Crystals with the zinc-blende structure: minimum direct gap and volume per atom

For 11 crystals with the zinc-blende structure, the minimum direct gap and volume per atom given here were calculated with revPBE, using Quantum ESPRESSO. The column for mean atomic mass needs no calculation, since it follows from the chemical formula.

```
crystal  mean atomic mass (u)  minimum direct gap (eV)  volume per atom (Å³)
SnC                     65.36                     0.64                16.619
ZnO                     40.69                     0.73                12.594
InP                     72.90                     0.43                26.961
HfC                     95.25                     0.39                16.411
BeS                     20.54                     5.65                14.797
SiGe                    50.36                     1.29                22.200
MgS                     28.18                     3.43                23.608
GaP                     50.35                     1.51                21.289
SiC                     20.05                     4.57                10.529
GeC                     42.32                     3.09                12.400
BN                      12.41                     8.79                 5.983
```

Of all entries, HfC has the smallest minimum direct gap at 0.39 eV, and BN the largest at 8.79 eV. Where the mean atomic mass is higher, the minimum direct gap is mostly smaller.

GaP goes against this trend. Its mean atomic mass is higher than that of ZnO, 50.35 u against 40.69 u. Yet its minimum direct gap is larger, 1.51 eV against 0.73 eV. The series SiC 4.57 eV, GeC 3.09 eV, SnC 0.64 eV replaces one element by the next heavier one in its group, and the minimum direct gap decreases each time. revPBE usually gives volumes slightly larger than measured ones, and so densities that are slightly too low.